Computed band gap, ionisation energy and electron affinity across films with (110) faces

All values below come from WC calculations in GPAW and give the band gap, ionisation energy and electron affinity of 14 films with (110) faces. All structures were relaxed with PBE before these calculations.

| crystal | crystal structure | film | band gap (eV) | ionisation energy (eV) | electron affinity (eV) |
|---|---|---|---|---|---|
| CaSO4(110) | F-43m | 9.1 Å | 4.20 | 6.637 | 2.44 |
| SiO2(110) | C222_1 | 13.1 Å | 1.66 | 6.188 | 4.53 |
| K2BrCl(110) | P4/mmm | 13.1 Å | 4.60 | 6.116 | 1.51 |
| Ga3B2N5(110) | – | 8 Å, B at the surface | 1.01 | 6.079 | 5.07 |
| SnS2(110) | Fd-3m | 10.5 Å | 0.83 | 6.026 | 5.20 |
| ZrHfO4(110) | I4_1/a | 7.2 Å | 3.57 | 5.993 | 2.42 |
| GaN(110) | zinc blende | 8.0 Å | 1.44 | 5.802 | 4.36 |
| CdSe(110) | zinc blende | 6.6 Å | 1.48 | 5.690 | 4.21 |
| BP(110) | zinc blende | 9.6 Å | 0.49 | 5.415 | 4.92 |
| ZnTe(110) | zinc blende | 4.4 Å | 2.43 | 5.415 | 2.99 |
| Al2Ga3N5(110) | – | 8 Å, Al at the surface | 1.45 | 5.378 | 3.93 |
| ZnSe2(110) | Pa-3 | 9.0 Å | 0.81 | 5.165 | 4.36 |
| InAs(110) | zinc blende | 4.4 Å | 1.53 | 5.062 | 3.53 |
| GaAs(110) | zinc blende | 8.2 Å | 1.08 | 4.927 | 3.85 |

Of all entries, K2BrCl(110) shows the smallest electron affinity, 1.51 eV, and SnS2(110) the largest electron affinity, 5.20 eV. Sorting by electron affinity roughly reverses the order by band gap: the larger the electron affinity, the smaller the band gap, on the whole. Compare SiO2(110) with GaAs(110): the electron affinity of SiO2(110) is larger at 4.53 eV (against 3.85 eV), but its band gap of 1.66 eV is larger than the 1.08 eV of GaAs(110).